For 6 crystals that contain cobalt, the elastic constant C11, density of states at the Fermi level and shear modulus were calculated with PBEsol, using the unnamed code. The results are collected in the following table.

| crystal | C11 (GPa) | DOS at the Fermi level (states/eV per atom) | shear modulus (GPa) |
|---|---|---|---|
| NbMnInCo (F-43m) | 312.51 | 0.22 | 91.4 |
| MgCoNi2C (P4/mmm) | 358.77 | 0.69 | 91.7 |
| NbMnGaCo (F-43m) | 352.31 | 0.10 | 106.2 |
| Co4N (Pm-3m) | 462.86 | 1.48 | 113.3 |
| ZrCo2Si2 (I4/mmm) | 332.08 | 0.48 | 119.0 |
| CoRh (WC type) | 437.53 | 1.15 | 126.3 |

Of all the crystals listed, Co4N had the highest elastic constant C11 and NbMnInCo the lowest. Where the density of states at the Fermi level was higher, the elastic constant C11 was mostly higher too. This did not hold for NbMnInCo and NbMnGaCo. The density of states at the Fermi level of NbMnInCo was higher (0.22 states/eV per atom against 0.10 states/eV per atom), while its elastic constant C11 was lower (312.51 GPa against 352.31 GPa).